Sheets that contain tellurium and their calculated interlayer binding energy and layer spacing

The following table reports calculated values of the interlayer binding energy and layer spacing for 16 sheets that contain tellurium, obtained at the PBE+D3(BJ) level in VASP 6.6.1.

| crystal | form | binding energy of the two layers (J/m²) | layer spacing (Å) |
|---|---|---|---|
| Al2TeSe | turned 180°, Se over Te | 0.18 | 8.99 |
| HfTeS | turned 180°, S over Te | 0.28 | 6.86 |
| GaInTeSe | parallel, Se over a hollow | 0.30 | 8.38 |
| InTe | parallel, Te over In | 0.30 | 8.71 |
| Ga2TeSe | turned 180°, Te over a hollow | 0.31 | 8.05 |
| ScInTe2S | parallel, S over In | 0.35 | 9.48 |
| ScSbTeSe2 | parallel, Te over Sb | 0.38 | 9.82 |
| Sb2TeSeS | turned 180°, Te over Sb | 0.38 | 9.67 |
| Pt3Te2Se4 | parallel, Se over Se | 0.38 | 15.82 |
| WTeSe | turned 180°, Te over Se | 0.39 | 7.27 |
| SiTe2 | parallel, Te over a deeper Te | 0.39 | 6.60 |
| Sb2TeSe2 | turned 180°, Se over Se | 0.40 | 9.79 |
| HfTe2 | parallel, Te over Hf | 0.43 | 6.85 |
| ZrTe2 | parallel, Te over Zr | 0.44 | 6.89 |
| GaSbTeSe2 | parallel, Se over Se | 0.44 | 9.46 |
| MoTeSe | turned 180°, Se over Mo | 0.57 | 6.61 |

No consistent connection between the interlayer binding energy and the layer spacing emerges from these data. At one end of the range of layer spacings stands Pt3Te2Se4 with 15.82 Å, at the other SiTe2 with 6.60 Å.